The maximum atomic spin moment and mean nearest-neighbour distance of 14 crystals that contain boron were calculated with PBEsol, using GPAW, and are collected in the table.

```
crystal	structure	max. spin moment of an atom (μB)	mean nearest-neighbour distance (Å)
MnBO3	R-3	4.1	1.507
MnWB8	P2/m	0.6	1.825
MnWB4	P2_1/m	0.5	1.881
Al2FeB6	C2/m	1.9	1.908
Fe2MoB4	Immm	0.7	1.934
MnCoB2	P2_1/m	1.5	1.954
CrFe2B3	Amm2	1.6	1.961
MnFeB2	Pmc2_1	1.7	1.966
MnCr4FeB4	P4/m	1.5	2.024
MnFe4SiB2	I4/mcm	1.9	2.093
FeMo2B2	P4/mbm	1.6	2.115
FeNiB	Ima2	1.8	2.117
LuCo4B	P6/mmm	1.6	2.217
CeIr3B2	P6/mmm	0.3	2.367
```

In this table the maximum atomic spin moment and the mean nearest-neighbour distance show no clear relation. The mean nearest-neighbour distance ranges from 1.507 Å for MnBO3 to 2.367 Å for CeIr3B2.